Calculated minimum direct gaps across crystals that contain scandium

We run SIESTA 5.4.2 with optB88-vdW on 7 crystals that contain scandium and report their calculated minimum direct gaps in the table. We take the crystal structures as relaxed with rev-vdW-DF2 and do not relax them again. Unlike the other columns, the mean atomic mass depends only on the formula.

```
crystal	structure	minimum direct gap (eV)	mean atomic mass (u)
Sc3BiTe4Se2	R3m	0.689	101.22
Sc2Ge2Te5	P-3m1	0.774	97.02
ScGe2SbSe5	P3m1	0.754	78.54
Sc2Ge2Se5	P-3m1	0.958	70.00
ScGe2SbS5	P3m1	0.877	52.48
ScGa2BN4	P3m1	2.313	31.41
ScHO2	Cmc2_1	4.461	19.49
```

ScHO2 shows the largest minimum direct gap in the table (4.461 eV), while Sc3BiTe4Se2 shows the smallest (0.689 eV). Where the mean atomic mass is higher, the minimum direct gap is usually smaller. One exception involves Sc2Ge2Te5 and ScGe2SbSe5. The mean atomic mass of Sc2Ge2Te5 is higher (97.02 u against 78.54 u), but its minimum direct gap is larger (0.774 eV against 0.754 eV). Splitting the table, we find a mean minimum direct gap of 0.841 eV for the 4 crystals that contain germanium and of 2.488 eV for all others.